### Minimum direct gaps across crystals of space group R-3c that contain oxygen

We calculate the minimum direct gaps of 12 crystals of space group R-3c that contain oxygen with mBJ in VASP and collect the values in the table below. We take the crystal structures from an earlier relaxation with PBE. The mean atomic mass is not a result of the calculations but follows from the formula.

| crystal | mean atomic mass (u) | minimum direct gap (eV) |
|---|---|---|
| Ag3BO3 | 55 | 1.763 |
| In2O3 | 56 | 2.912 |
| LiNbO3 | 30 | 3.334 |
| Ga2O3 | 37 | 4.749 |
| InBO3 | 35 | 5.053 |
| GaBO3 | 26 | 5.875 |
| YAlO3 | 33 | 6.147 |
| Y2O3 | 45 | 6.162 |
| ZnCO3 | 25 | 6.740 |
| Al2O3 | 20 | 7.567 |
| K3CO3F | 25 | 7.692 |
| AlBO3 | 17 | 7.922 |

Ag3BO3 shows the smallest minimum direct gap, 1.763 eV, and AlBO3 the largest, 7.922 eV. The table shows a tendency for the mean atomic mass to decrease as the minimum direct gap increases. Y2O3 breaks the pattern relative to LiNbO3. Its minimum direct gap is larger (6.162 eV against 3.334 eV), and still its mean atomic mass is higher (45 u against 30 u). Averaged over the 3 crystals that contain aluminium, the minimum direct gap is 7.212 eV. The remaining crystals average 4.920 eV. Along Al2O3 7.567 eV, Ga2O3 4.749 eV, In2O3 2.912 eV, one element descends its group and the minimum direct gap falls step by step.